## Computed values of distance to the site's neighbours, gap between filled and empty levels and substitution energy for aluminium-doped crystals

For 10 aluminium-doped crystals, the table gives the distance to the site's neighbours, gap between filled and empty levels and substitution energy as calculated with PBEsol in the unnamed plane-wave code.

```
crystal	crystal structure	defect	mean distance to neighbours (Å)	gap between filled and empty levels (eV)	substitution energy (eV)
GeSnO4	Pc	Al-doped, cell of 24 atoms	1.7497	0.159	-0.6
Ca4GeN4	P2_1/c	Al-doped, cell of 36 atoms	1.9203	0.000	-0.1
YGaO3	Pnma	Al-doped, cell of 40 atoms	1.9305	4.200	-3.0
Ga3InCu4O8	P2/m	Al-doped, cell of 32 atoms	1.9573	0.782	-2.7
Ga2SeS2	I4_1md	Al-doped, cell of 30 atoms	2.3098	2.345	-0.8
ZnCu2SiSe4	I-4	Al-doped, cell of 32 atoms	2.4271	0.000	0.8
SiGe7	Pmn2_1	Al-doped, cell of 32 atoms	2.4438	0.000	0.2
GaAs	wurtzite	Al-doped, cell of 48 atoms	2.4528	0.486	-0.2
BeSnAs2	I-42d	Al-doped, cell of 32 atoms	2.4683	0.000	-0.2
Cd4Te3Se	Pm	Al-doped, cell of 32 atoms	2.5821	0.000	0.7
```

The gap between filled and empty levels and the substitution energy mostly move in opposite directions: crystals with a larger gap between filled and empty levels usually show a lower substitution energy. The tendency does not hold for Al-doped Ga2SeS2 and Al-doped Ga3InCu4O8. Although Al-doped Ga2SeS2 has a larger gap between filled and empty levels (2.345 eV, compared with 0.782 eV), its substitution energy is higher: -0.8 eV against -2.7 eV. The defects carry no charge, and atoms removed or added are exchanged with the pure elements.